**Point defects in crystals that contain oxygen, with calculated maximum atomic spin moment and gap between filled and empty levels**

The maximum atomic spin moment and gap between filled and empty levels listed here for 12 point defects in crystals that contain oxygen are calculated values. We obtained them with r2SCAN in the unnamed code. The structures used here are not relaxed with the same method. They were relaxed earlier with PBEsol.

```
crystal     crystal structure                                               defect  max. spin moment of an atom (μB)  gap between filled and empty levels (eV)
FeSbO4                   Cmmm  O vacancy (next to 2 Fe and 1 Sb), cell of 23 atoms                              3.92                                      1.12
BaSrTi2O6                Pmm2                           Fe-doped, cell of 40 atoms                              3.10                                      0.00
ZnCr2Se2O2                 Cm                           Bi-doped, cell of 28 atoms                              2.57                                      0.11
ZrHfO4                P-42_1m                         Hf vacancy, cell of 23 atoms                              0.86                                      0.44
CaCdBi4O12                 Pm           Bi vacancy (site 1 of 2), cell of 35 atoms                              0.72                                      0.13
Hf2TiVO8                   Pm                            P-doped, cell of 24 atoms                              0.70                                      0.62
Y2TaNbO8                   C2            Y vacancy (site 1 of 2), cell of 23 atoms                              0.57                                      0.03
Zr3GeO8                 I-42m                           Nb-doped, cell of 24 atoms                              0.53                                      1.14
ZnGeO3                    R-3                         Ge vacancy, cell of 39 atoms                              0.46                                      0.00
LaScO3                   Pnma                         Sc vacancy, cell of 39 atoms                              0.31                                      0.00
SiGeN2O                  P2_1                           Ga-doped, cell of 30 atoms                              0.17                                      0.03
HfTiO4                   P2/c                                             16.7% Bi                              0.13                                      0.38
```

Within this set, there is no clear link between maximum atomic spin moment and gap between filled and empty levels. Of the crystals listed, the O vacancy in FeSbO4 has the largest maximum atomic spin moment (3.92 μB) and HfTiO4 with 16.7% Bi the smallest (0.13 μB).